**Table of mean nearest-neighbour distance and density of states near the Fermi level for crystals of four elements**

We calculated the mean nearest-neighbour distance and density of states near the Fermi level of 18 crystals of four elements with rev-vdW-DF2 in Quantum ESPRESSO 7.5. The results are collected in the table. Unlike the other columns, the mean atomic mass requires no calculation beyond the formula.

```
crystal             mean atomic mass (u)  mean nearest-neighbour distance (Å)  DOS within 0.2 eV of the Fermi level (states/eV per atom)
TiPt2Se3S3 (P3m1)                     86                                2.473                                                        0.2
ZrHfTe2Se2 (P-3m1)                   114                                2.790                                                        0.3
LiAuB2C2 (P-3m1)                      42                                1.888                                                        0.3
ZnPbBiCl (P-6m2)                     129                                2.871                                                        0.3
HfSnTe2Se2 (Pm)                      118                                2.750                                                        0.3
ZnGeSeS (P-6m2)                       62                                2.430                                                        0.3
InBSbN (P3m1)                         65                                2.164                                                        0.3
HfSi3Ge2C2 (P3m1)                     54                                2.168                                                        0.3
YGaGe2Te5 (R3m)                      105                                2.887                                                        0.4
NbMoSnSe6 (P3m1)                      87                                2.630                                                        0.4
TaMoSeS3 (P3m1)                       75                                2.465                                                        0.4
Ti2PtTe4Se2 (P3m1)                   107                                2.666                                                        0.5
Hf2WTe3S3 (Cm)                       113                                2.596                                                        0.6
WPbTe2S2 (P3m1)                      118                                2.857                                                        0.6
MgGe2SnTe5 (P3m1)                    103                                2.926                                                        0.6
TaWTe3S (P3m1)                       130                                2.675                                                        0.7
InBPN (P-6m2)                         43                                2.326                                                        0.9
VMoP2Cl2 (P-6m2)                      47                                2.474                                                        0.9
```

The mean nearest-neighbour distance ranges from 1.888 Å for LiAuB2C2 to 2.926 Å for MgGe2SnTe5. In general, the mean atomic mass is higher where the mean nearest-neighbour distance is larger.

MgGe2SnTe5 does not follow this tendency: its mean nearest-neighbour distance is larger than that of TaWTe3S (2.926 Å compared with 2.675 Å), yet its mean atomic mass is lower (103 u compared with 130 u). The comparison of YGaGe2Te5 with HfSnTe2Se2 likewise departs from the trend: with a larger mean nearest-neighbour distance of 2.887 Å against 2.750 Å, YGaGe2Te5 still has a lower mean atomic mass, 105 u compared with 118 u. With nearly equal mean nearest-neighbour distance, 2.473 Å for TiPt2Se3S3 and 2.474 Å for VMoP2Cl2, the two crystals still differ clearly in mean atomic mass, 86 u compared with 47 u.